**Crystals that contain bismuth: effective hole mass, effective electron mass and band gap**

Here we look at 9 crystals that contain bismuth. Their effective hole mass, effective electron mass and band gap were calculated in GPAW with PBE+D3(BJ), and the table below shows the results. Keep in mind that the mean atomic mass needs no calculation at all: the formula alone determines it.

```
crystal,structure,mean atomic mass (u),hole mass (mₑ),electron mass (mₑ),band gap (eV)
TiHgBi2O6,P4mm,76,1.02,0.617,1.862
CdBiClO2,P2_1/m,78,2.24,0.671,2.946
Bi2SeSCl2,Pmc2_1,100,0.94,0.402,1.702
Bi4Se3SCl4,Pm,104,2.88,0.337,1.673
Bi4TeSeS4,Cm,117,0.23,0.189,0.394
BiTeF,P6_3mc,119,0.41,0.264,1.041
BiSe2,C2/m,122,0.22,0.214,0.582
Bi2TeSeS,Pm,131,0.18,0.165,0.370
Bi2IBr,Cm,156,0.51,0.228,0.401
```

If you plot the effective electron mass against the band gap, most points follow a rising trend, so a larger band gap usually means a larger effective electron mass. Not every pair follows the trend. Compare BiSe2 and Bi2IBr: the band gap is 0.582 eV for BiSe2 and 0.401 eV for Bi2IBr, while the effective electron mass is 0.214 mₑ and 0.228 mₑ, so here the effective electron mass is smaller for the crystal whose band gap is larger. For the 3 crystals in the table that contain tellurium, the effective electron mass averages 0.206 mₑ. The other crystals have a mean effective electron mass of 0.412 mₑ. As for the effective electron mass, the two ends of the range are marked by CdBiClO2 with 0.671 mₑ and by Bi2TeSeS with 0.165 mₑ. The band gaps from PBE+D3(BJ) are usually smaller than measured band gaps.